For 13 crystals that contain aluminium, I computed the elastic constant C13, mean nearest-neighbour distance and elastic constant C12 with SevenNet at the SevenNet-l3i5 level, and the results are collected in the following table.

```
crystal              C13 (GPa)  mean nearest-neighbour distance (Å)  C12 (GPa)
Ta2Al3C4 (P6_3/mmc)        124                                 2.06      238.9
Al3NiPtRu (P4mm)           154                                 2.56      165.4
NbAl5CuW (P4/mmm)           82                                 2.68      165.1
Al2CoRh (P4/mmm)           165                                 2.52      161.6
Al2Co (CdI2 type)          134                                 2.45      151.3
Sc2AlN3 (P-3m1)             93                                 2.16      144.2
Al5Co2Cu3 (P4/mmm)         127                                 2.54      122.9
Al10WMo (P312)             101                                 2.75      114.0
Zr3Al3Ag2Pd (P-62m)        100                                 2.70      104.0
Al8CoNi3 (P4/mmm)           89                                 2.44       85.6
BaAlGaO3F2 (P-62c)          53                                 1.96       80.7
Al2InP3 (P3m1)              35                                 2.41       40.8
AlIn4P5 (R3m)               35                                 2.51       37.4
```

Where one crystal has a higher elastic constant C13 than another, its elastic constant C12 is in most cases higher too. The tendency does not hold for Al5Co2Cu3 and NbAl5CuW. The elastic constant C13 is 127 GPa for Al5Co2Cu3 and 82 GPa for NbAl5CuW, so it is higher for Al5Co2Cu3, whereas the elastic constant C12 of Al5Co2Cu3 (122.9 GPa) is lower than that of NbAl5CuW (165.1 GPa). Al2CoRh and Ta2Al3C4 also depart from the tendency. Although the elastic constant C13 of Al2CoRh is higher, at 165 GPa compared with 124 GPa for Ta2Al3C4, its elastic constant C12 (161.6 GPa) is lower than that of Ta2Al3C4 (238.9 GPa). At 238.9 GPa, the elastic constant C12 of Ta2Al3C4 is the highest in the set. The lowest elastic constant C12 belongs to AlIn4P5, with 37.4 GPa.